# Calculated distance to the site's neighbours and change in volume per atom for iridium-doped crystals

The table below lists the distance to the site's neighbours and change in volume per atom of 8 iridium-doped crystals, as calculated with PBE in the unnamed code.

```
crystal	crystal structure	defect	mean distance to neighbours (Å)	change in volume (%)
AlRh	CsCl type	Ir-doped, cell of 32 atoms	2.6034	0.10
Fe3Co5Pt2	P4/mmm	Ir-doped, cell of 40 atoms	2.5270	1.06
Co4NiSi10	C2/m	Ir-doped, cell of 30 atoms	2.4460	2.12
Al5Rh2	P6_3/mmc	Ir-doped, cell of 28 atoms	2.5450	0.39
Os	hcp	Ir-doped, cell of 36 atoms	2.7316	0.03
MnFe6Co	P4/mmm	Ir-doped, cell of 32 atoms	2.5236	1.55
PtSi	Pnma	Ir-doped, cell of 32 atoms	2.6679	-0.52
PdTe2	Pa-3	Ir-doped, cell of 24 atoms	2.6858	-0.48
```

A tendency can be seen in the table: a larger change in volume per atom mostly comes with a smaller distance to the site's neighbours. An exception is Ir-doped Os. Its change in volume per atom of 0.03 % exceeds the -0.52 % of Ir-doped PtSi, but its distance to the site's neighbours, 2.7316 Å, is larger than that of Ir-doped PtSi, 2.6679 Å. The 3 crystals that contain cobalt have a mean distance to the site's neighbours of 2.4989 Å, while the others have one of 2.6467 Å.